### Results for crystals of space group P-43m: volume per atom, density and band gap

For 12 crystals of space group P-43m, the volume per atom, density and band gap were calculated with SCAN using VASP. The results are collected in the following table.

| crystal | volume per atom (Å³) | density (g/cm³) | band gap (eV) |
|---|---|---|---|
| MgCd7Si4 | 21.50 | 5.94 | 0.000 |
| Cd4Se3S | 27.82 | 5.36 | 1.028 |
| SiGe4C3 | 14.30 | 5.15 | 0.000 |
| SiGe7 | 22.49 | 4.95 | 0.369 |
| Si3Sb4 | 27.56 | 4.92 | 0.000 |
| Si3As4 | 21.44 | 4.25 | 0.687 |
| Al4SbAs3 | 24.36 | 3.87 | 1.007 |
| Si4GeC3 | 12.60 | 3.64 | 0.000 |
| ScB3N4 | 7.80 | 3.55 | 3.283 |
| Si5C3 | 12.48 | 2.93 | 0.000 |
| Si7Ge | 20.29 | 2.75 | 0.597 |
| Si3P4 | 18.59 | 2.66 | 0.652 |

No clear relation between the band gap and the density can be seen in this table. The band gap does not follow a monotonic course in the series Si3P4 0.652 eV, Si3As4 0.687 eV, Si3Sb4 0.000 eV, even though only one element varies, down a group of the periodic table.